**Summary of change in volume per atom and distance to the site's neighbours for point defects in crystals that contain selenium**

Listed here are 13 point defects in crystals that contain selenium with their change in volume per atom and distance to the site's neighbours, all calculated at the PBE+D3(BJ) level using VASP.

```
crystal	crystal structure	defect	change in volume (%)	mean distance to neighbours (Å)
WMoTeSe3	P3m1	25% In	2.7	2.7117
W2Mo2SeS7	Cm	Sb-doped, cell of 24 atoms	1.9	2.7814
Hf5Te4Se6	P3m1	6.67% In	1.2	2.9643
Mo2TeSe3	P3m1	Ta-doped, cell of 24 atoms	0.5	2.5691
WMo3Se8	P-6m2	Ta-doped, cell of 36 atoms	0.3	2.5630
Nb4Se3S5	P3m1	20% Cl	0.3	2.5286
In2SeS	R3m	As-doped, cell of 32 atoms	0.2	2.6047
Bi4Se3	R-3m	Pb-doped, cell of 28 atoms	0.1	3.0491
ZrHf3Se8	P2/m	Sb-doped, cell of 24 atoms	-0.1	2.9128
BiSeI	Pnma	12.5% As	-0.5	2.8171
Mo2Te2SeS	P3m1	25% Sb	-1.0	2.8428
SeS	P2	16.7% Sb	-1.3	2.6077
GaInTeSe	P3m1	12.5% P	-1.8	2.5179
```

The change in volume per atom and the distance to the site's neighbours do not appear to be related here in any clear way.